# Calculated mean nearest-neighbour distance, density and band gap for crystals of three elements

The following table gives the mean nearest-neighbour distance, density and band gap of 9 crystals of three elements. The values are results of RPBE+D3 calculations carried out in VASP.

| crystal | mean nearest-neighbour distance (Å) | density (g/cm³) | band gap (eV) |
|---|---|---|---|
| InB3P4 (P-43m) | 2.1012 | 3.787 | 0.00 |
| Si3GeO8 (Immm) | 1.7897 | 4.667 | 3.54 |
| InB3N4 (P-43m) | 1.7157 | 5.184 | 3.44 |
| InB3As4 (P-43m) | 2.2168 | 5.330 | 0.00 |
| In4SbAs3 (P-43m) | 2.7061 | 5.402 | 0.00 |
| In2SbAs (P3m1) | 2.7248 | 5.420 | 0.00 |
| InBSb2 (R3m) | 2.4528 | 5.768 | 0.00 |
| InB3Sb4 (P-43m) | 2.4134 | 5.878 | 0.00 |
| BiBrO (P4/nmm) | 2.6509 | 7.701 | 2.20 |

The highest density belongs to BiBrO (7.701 g/cm³) and the lowest to InB3P4 (3.787 g/cm³). Sorting the table by mean nearest-neighbour distance shows the density increasing for the most part. An exception is In4SbAs3: its mean nearest-neighbour distance is larger than that of InB3Sb4 (2.7061 Å against 2.4134 Å), yet its density is lower (5.402 g/cm³ against 5.878 g/cm³).